This table summarises the lattice parameter a and density of 9 crystals of space group P3m1 that contain tellurium. The values are not measured but were calculated with CHGNet 0.3.0 in the chgnet package. Of the quantities listed, only the mean atomic mass is independent of the calculations, since it is fixed by the formula.

```json
[
  {"crystal": "MgZn5Te3Se3", "mean atomic mass (u)": 80.9, "a (Å)": 4.2119, "density (g/cm³)": 4.9},
  {"crystal": "Mg3TeSeS", "mean atomic mass (u)": 51.9, "a (Å)": 4.2346, "density (g/cm³)": 3.1},
  {"crystal": "MgPbTeSe", "mean atomic mass (u)": 109.5, "a (Å)": 4.3494, "density (g/cm³)": 5.3},
  {"crystal": "CdHgTeS", "mean atomic mass (u)": 118.2, "a (Å)": 4.4302, "density (g/cm³)": 6.3},
  {"crystal": "Zn2CdTe3", "mean atomic mass (u)": 104.3, "a (Å)": 4.4335, "density (g/cm³)": 5.5},
  {"crystal": "MgZnTe2", "mean atomic mass (u)": 86.2, "a (Å)": 4.4519, "density (g/cm³)": 4.5},
  {"crystal": "ZnCdTe2", "mean atomic mass (u)": 108.2, "a (Å)": 4.4636, "density (g/cm³)": 5.5},
  {"crystal": "MgCdTe2", "mean atomic mass (u)": 98.0, "a (Å)": 4.5946, "density (g/cm³)": 4.6},
  {"crystal": "WMoTeO9", "mean atomic mass (u)": 45.9, "a (Å)": 5.4384, "density (g/cm³)": 5.4}
]
```

The lattice parameter a ranges from 4.2119 Å for MgZn5Te3Se3 to 5.4384 Å for WMoTeO9. In these data, knowledge of the lattice parameter a gives little indication of the density. With a lattice parameter a of 4.4302 Å, CdHgTeS closely matches MgZnTe2 (4.4519 Å), but the density of CdHgTeS, 6.3 g/cm³, is clearly distinct from the 4.5 g/cm³ of MgZnTe2.